### Densities of states near the Fermi level for a set of crystals that contain tungsten

The table lists the densities of states near the Fermi level of 9 crystals that contain tungsten, calculated with r2SCAN+SOC in the unnamed plane-wave code. The structures used here are those relaxed with PBE. Unlike the other columns, the mean atomic mass is fixed by the chemical formula.

```
crystal	mean atomic mass (u)	DOS within 0.2 eV of the Fermi level (states/eV per atom)
TiW2 (C2/m)	138.5	0.9
HfPdWSi (Pmmm)	124.2	0.5
W2Mo5 (C2/m)	121.1	0.5
WP (Pnma)	107.4	0.4
TaW2N3 (P-6m2)	98.4	0.4
ZrWSi2 (Pmc2_1)	82.8	0.6
AlWMo2N4 (Cm)	57.3	0.4
VWMoSi6 (Fmm2)	55.5	0.3
Ti3WC4 (R-3m)	46.9	0.2
```

The mean atomic mass and the density of states near the Fermi level tend to rise together. WP and ZrWSi2 run against this tendency. WP has the higher mean atomic mass, 107.4 u against 82.8 u, but its density of states near the Fermi level, 0.4 states/eV per atom, is lower than the 0.6 states/eV per atom of ZrWSi2. It should be kept in mind that these calculations do not decide whether all of the crystals can be made, and that some exist only on paper.